Each of the 10 crystals that contain arsenic in the table has its formation energy, bulk modulus, elastic constant C13 and elastic constant C11 from a calculation with PET-OMAD-S, run in UPET.

```
crystal     structure  formation energy (eV/atom)  bulk modulus (GPa)  C13 (GPa)  C11 (GPa)
Ga4InAs2N3        R3m                       -0.13                 101         60     148.19
AlIn2As2N       I-4m2                       -0.09                  77         60     140.26
CaZn2As2        P-3m1                       -0.65                  62         33     128.89
Ga7Sb3As4          R3                       -0.22                  55         26     107.52
Ga5InSbAs5       P3m1                       -0.24                  58         29     105.24
Al3Sb2As        I-4m2                       -0.20                  54         41      99.90
AlIn2SbAs2      I-4m2                       -0.20                  51         42      86.46
In5Sb2As3       I-4m2                       -0.13                  47         39      79.88
AlIn4SbAs4        I-4                       -0.21                  53         42      79.85
Cd2AsCl           R3m                       -0.32                  29         14      67.50
```

The formation energy ranges from -0.65 eV/atom for CaZn2As2 to -0.09 eV/atom for AlIn2As2N. The elastic constant C13 and the formation energy tend to rise together: a higher elastic constant C13 usually comes with a higher formation energy.

The tendency does not hold for AlIn4SbAs4 and In5Sb2As3. The elastic constant C13 of AlIn4SbAs4 is higher (42 GPa against 39 GPa), but its formation energy is lower (-0.21 eV/atom against -0.13 eV/atom). Another exception: CaZn2As2 has a higher elastic constant C13 than Ga7Sb3As4 (33 GPa against 26 GPa), yet its formation energy is lower, -0.65 eV/atom compared with -0.22 eV/atom. Averaged over the 6 crystals that contain indium, the formation energy is -0.17 eV/atom. For the remaining crystals it is -0.35 eV/atom.